Calculated band gap and effective hole mass for crystals that contain tellurium

The table lists band gap and effective hole mass for 15 crystals that contain tellurium, calculated with AM05 in SIESTA.

| crystal | band gap (eV) | hole mass (mₑ) |
|---|---|---|
| Pb5Te4S (I4/mmm) | 0.5 | 0.12 |
| ZnPb3Te3Se (R3m) | 0.6 | 0.52 |
| ZnCd3Te2Se2 (Amm2) | 0.6 | 0.16 |
| ZnCd3TeSe3 (Amm2) | 0.7 | 0.18 |
| MgZn3Te2Se2 (P3m1) | 0.8 | 0.33 |
| Na2Cd3Te4 (P-43m) | 1.0 | 0.28 |
| Ag3TeS3Cl (R3m) | 1.1 | 0.93 |
| MgZn3Te2SeS (Pm) | 1.1 | 0.32 |
| Zn5CdTe6 (P31m) | 1.2 | 0.23 |
| Mg3Zn3Te5Se (P31m) | 1.3 | 0.37 |
| Mg3ZnTe2SeS (Pm) | 1.4 | 0.64 |
| In2TeS2 (I4_1md) | 1.6 | 2.18 |
| SrTe (rock salt) | 2.0 | 0.33 |
| Na2Te (antifluorite) | 2.1 | 0.66 |
| Al2TeS2 (I4_1md) | 2.6 | 1.72 |

The data show a tendency for a larger effective hole mass to go with a larger band gap. ZnPb3Te3Se and Zn5CdTe6 deviate from this tendency. ZnPb3Te3Se has the larger effective hole mass of the two (0.52 mₑ against 0.23 mₑ), yet its band gap is smaller than that of Zn5CdTe6 (0.6 eV against 1.2 eV).